Mean nearest-neighbour distance, band gap and formation energy for crystals that contain indium

This page collects calculated mean nearest-neighbour distance, band gap and formation energy for 13 crystals that contain indium. The calculations used SCAN as implemented in VASP.

```json
[
  {"crystal": "KInF4", "structure": "I-4m2", "mean nearest-neighbour distance (Å)": 2.10, "band gap (eV)": 4.82, "formation energy (eV/atom)": -2.732},
  {"crystal": "In2HgTe4", "structure": "I-42m", "mean nearest-neighbour distance (Å)": 2.81, "band gap (eV)": 0.69, "formation energy (eV/atom)": -0.340},
  {"crystal": "InBN2", "structure": "R3m", "mean nearest-neighbour distance (Å)": 1.70, "band gap (eV)": 1.13, "formation energy (eV/atom)": 0.028},
  {"crystal": "InAgSn", "structure": "half-Heusler", "mean nearest-neighbour distance (Å)": 2.92, "band gap (eV)": 0.00, "formation energy (eV/atom)": 0.089},
  {"crystal": "In4Sb3P", "structure": "P-43m", "mean nearest-neighbour distance (Å)": 2.69, "band gap (eV)": 0.00, "formation energy (eV/atom)": -0.181},
  {"crystal": "Sc2AlInO6", "structure": "P-6m2", "mean nearest-neighbour distance (Å)": 2.00, "band gap (eV)": 2.98, "formation energy (eV/atom)": -3.163},
  {"crystal": "InAlN2", "structure": "R-3m", "mean nearest-neighbour distance (Å)": 2.14, "band gap (eV)": 2.42, "formation energy (eV/atom)": -0.563},
  {"crystal": "InAgPb2", "structure": "P-6m2", "mean nearest-neighbour distance (Å)": 2.90, "band gap (eV)": 0.00, "formation energy (eV/atom)": 0.073},
  {"crystal": "AlGa2In3P6", "structure": "P31m", "mean nearest-neighbour distance (Å)": 2.41, "band gap (eV)": 1.35, "formation energy (eV/atom)": -0.399},
  {"crystal": "InPt3", "structure": "Cu3Au type", "mean nearest-neighbour distance (Å)": 2.81, "band gap (eV)": 0.00, "formation energy (eV/atom)": -0.430},
  {"crystal": "InB2PN2", "structure": "P3m1", "mean nearest-neighbour distance (Å)": 1.67, "band gap (eV)": 0.63, "formation energy (eV/atom)": -0.175},
  {"crystal": "AlInO3", "structure": "I4/mcm", "mean nearest-neighbour distance (Å)": 1.93, "band gap (eV)": 1.32, "formation energy (eV/atom)": -2.448},
  {"crystal": "AlInO3", "structure": "Cm", "mean nearest-neighbour distance (Å)": 1.89, "band gap (eV)": 2.65, "formation energy (eV/atom)": -2.465}
]
```

The formation energy and the band gap tend to move in opposite directions: where the formation energy is higher, the band gap is usually smaller. InBN2 and InPt3 break the pattern. InBN2 has the higher formation energy, 0.028 eV/atom to -0.430 eV/atom, but its band gap is larger, 1.13 eV to 0.00 eV.